# Calculated ionisation energy, electron affinity and minimum direct gap of single layers

Here 14 single layers are compared by their ionisation energy, electron affinity and minimum direct gap, each value calculated with PBEsol as implemented in ABINIT 10.8.3.

```
crystal  ionisation energy (eV)  electron affinity (eV)  minimum direct gap (eV)
GeSnO4                    8.456                   5.498                     3.13
TiO2                      8.357                   5.603                     2.92
LiBrO4                    8.292                   4.977                     3.54
HgBr2                     6.924                   4.772                     2.15
GeCl2                     6.860                   4.350                     3.14
HfSnS4                    6.522                   6.269                     0.96
PbI2                      6.327                   3.871                     2.82
VReS4                     5.717                   4.404                     1.42
ZrTe2                     5.518                   5.232                     0.52
MoSe2                     5.338                   3.759                     1.58
InCl                      5.198                   2.578                     2.63
InBr                      4.959                   2.739                     2.22
In2Te3                    4.835                   4.193                     0.75
InI                       4.715                   2.805                     1.91
```

Of all entries, GeSnO4 shows the highest ionisation energy (8.456 eV), while InI shows the lowest (4.715 eV). If the rows are compared pairwise, the one with the higher ionisation energy usually also has the larger electron affinity.

Compare GeCl2 with ZrTe2. With 6.860 eV against 5.518 eV, GeCl2 has the higher ionisation energy, and still its electron affinity is smaller: 4.350 eV against 5.232 eV. Likewise, compare LiBrO4 with HfSnS4. The ionisation energy of LiBrO4 is higher (8.292 eV versus 6.522 eV), and still its electron affinity of 4.977 eV is smaller than that of HfSnS4, which is 6.269 eV. Among the crystals, 3 contain oxygen. Their mean ionisation energy is 8.368 eV, while that of the others is 5.719 eV.